This table collects LDA results for the electron affinity and band gap of 8 films with (010) faces. I performed the calculations with GPAW. For the crystal structures, I relied on a prior relaxation performed with HSE06.

```
crystal,crystal structure,film,electron affinity (eV),band gap (eV)
CaAl2O4(010),P2_1/m,9.4 Å,1.67,4.03
BaMgF4(010),Cmc2_1,21.9 Å,1.79,6.42
Ba2SrS3(010),Immm,9.3 Å,2.48,2.05
SrAgBiSe3(010),P2_1/m,6.3 Å,4.06,0.94
InAlN2(010),Pna2_1,10.0 Å,4.53,1.32
Sc2TeS2(010),Immm,7.6 Å,4.56,1.07
Ag2SnTe2Se(010),Cmc2_1,13.4 Å,4.85,0.24
AlGa2As2P(010),Imm2,5.9 Å,5.24,0.38
```

The band gap ranges from 0.24 eV for Ag2SnTe2Se(010) to 6.42 eV for BaMgF4(010). A larger electron affinity mostly goes along with a smaller band gap in this set. An exception is found for BaMgF4(010) and CaAl2O4(010): the electron affinity of BaMgF4(010) is larger (1.79 eV against 1.67 eV), yet its band gap is larger (6.42 eV against 4.03 eV).